# Table of maximum gap near the Fermi level and change in volume per atom for selenium-doped crystals

The table lists maximum gap near the Fermi level and change in volume per atom for 10 selenium-doped crystals, calculated with r2SCAN+D4 in the unnamed code.

\begin{tabular}{lrrrr}
\hline
crystal & crystal structure & defect & max. gap near the Fermi level (eV) & change in volume (\%) \\
\hline
ZnAl2O4 & spinel & Se-doped, cell of 28 atoms & 2.9 & 5.994 \\
In3AsP2 & P3m1 & Se-doped, cell of 24 atoms & 0.5 & 2.306 \\
ZnO & rock salt & Se-doped, cell of 54 atoms & 1.2 & 3.347 \\
InN & wurtzite & Se-doped, cell of 48 atoms & 0.4 & 0.206 \\
Ca2Ga2O5 & Ima2 & Se-doped, cell of 36 atoms & 2.6 & 9.020 \\
LaCuO2 & R-3m & Se-doped, cell of 32 atoms & 2.5 & 3.797 \\
CaCu2S2 & P-3m1 & Se-doped, cell of 45 atoms & 1.6 & 0.774 \\
Al2In2SbAs3 & Pmm2 & Se-doped, cell of 32 atoms & 0.6 & 0.874 \\
Zn2In2S5 & R3m & Se-doped, cell of 36 atoms & 0.4 & 0.637 \\
AlIn4As2P3 & R3m & Se-doped, cell of 30 atoms & 0.7 & 2.014 \\
\hline
\end{tabular}

- Where the change in volume per atom is larger, the maximum gap near the Fermi level is mostly larger as well.
- An exception is Se-doped In3AsP2: its change in volume per atom is larger than that of Se-doped CaCu2S2 (2.306 % against 0.774 %), but its maximum gap near the Fermi level is smaller (0.5 eV against 1.6 eV).
- The 5 crystals that contain indium have a mean maximum gap near the Fermi level of 0.5 eV, the remaining ones a mean of 2.2 eV.